**Calculated mean nearest-neighbour distance, band gap, electron affinity and surface energy for films that contain cadmium**

Here we look at 7 films that contain cadmium. Their mean nearest-neighbour distance, band gap, electron affinity and surface energy were calculated with LDA in SIESTA 5.4.2 and are given in the table.

```
crystal         crystal structure   film  mean nearest-neighbour distance (Å)  band gap (eV)  electron affinity (eV)  surface energy (J/m²)
SrCdF4(11-20)                R-3m  7.9 Å                               2.2796          4.083                     2.7                   0.73
MgCdTe2(11-20)               P3m1  4.6 Å                               2.7313          2.781                     3.2                   0.36
Cd2TeSe(100)               Pmn2_1  4.5 Å                               2.6160          2.102                     3.7                   0.37
CdS(110)              zinc blende  6.2 Å                               2.4594          1.890                     4.0                   0.64
CdHgSeS(11-20)               P3m1  6.4 Å                               2.5080          1.682                     4.1                   0.44
Cd3Br4F2(100)              I4/mmm  4.0 Å                               2.3535          1.601                     4.7                   0.33
CdHgS2(11-20)                 R3m  6.2 Å                               2.4658          1.478                     4.2                   0.56
```

Cd3Br4F2(100) has the largest electron affinity here, 4.7 eV, while SrCdF4(11-20) has the smallest electron affinity, 2.7 eV. Crystals with a larger band gap mostly have a smaller electron affinity. Cd3Br4F2(100) and CdHgS2(11-20) go against this. Although Cd3Br4F2(100) has the larger band gap of the two, 1.601 eV against 1.478 eV, its electron affinity is larger, 4.7 eV against 4.2 eV.